**Calculated transverse speed of sound, mean nearest-neighbour distance and entropy at 298 K for crystals of space group P-43m**

Below are transverse speed of sound, mean nearest-neighbour distance and entropy at 298 K of 12 crystals of space group P-43m. All values were calculated with PBEsol in VASP.

| crystal | transverse speed of sound (km/s) | mean nearest-neighbour distance (Å) | entropy at 298 K (J/(K·mol of atoms)) |
|---|---|---|---|
| Al4AsP3 | 4.03 | 2.385 | 22.83 |
| Mg3CdTe4 | 1.67 | 2.791 | 41.02 |
| ZnHg3Se4 | 1.49 | 2.535 | 46.48 |
| Cu4I3Br | 1.60 | 2.505 | 44.42 |
| LuY3Ni4Sb4 | 2.83 | 2.700 | 34.37 |
| Ga4As3N | 2.81 | 2.199 | 30.50 |
| ZnBe3Se4 | 3.11 | 2.263 | 25.25 |
| B4Sb3P | 4.12 | 2.106 | 18.17 |
| Mg4AgAu3Sb4 | 1.76 | 2.775 | 39.54 |
| Ga4P3N | 3.57 | 2.154 | 24.75 |
| CaMg7Ge4 | 3.49 | 2.779 | 30.71 |
| Zn3CdS4 | 2.51 | 2.355 | 31.13 |

The highest entropy at 298 K belongs to ZnHg3Se4 (46.48 J/(K·mol of atoms)), the lowest entropy at 298 K to B4Sb3P (18.17 J/(K·mol of atoms)). A higher transverse speed of sound generally goes with a lower entropy at 298 K here, though not in every case.

Compare LuY3Ni4Sb4 and Ga4As3N. LuY3Ni4Sb4 has a higher transverse speed of sound (2.83 km/s vs 2.81 km/s), but its entropy at 298 K is higher: 34.37 J/(K·mol of atoms) vs 30.50 J/(K·mol of atoms). Crystals that contain phosphorus (3 of them) average 21.92 J/(K·mol of atoms) in entropy at 298 K. The others average 35.94 J/(K·mol of atoms).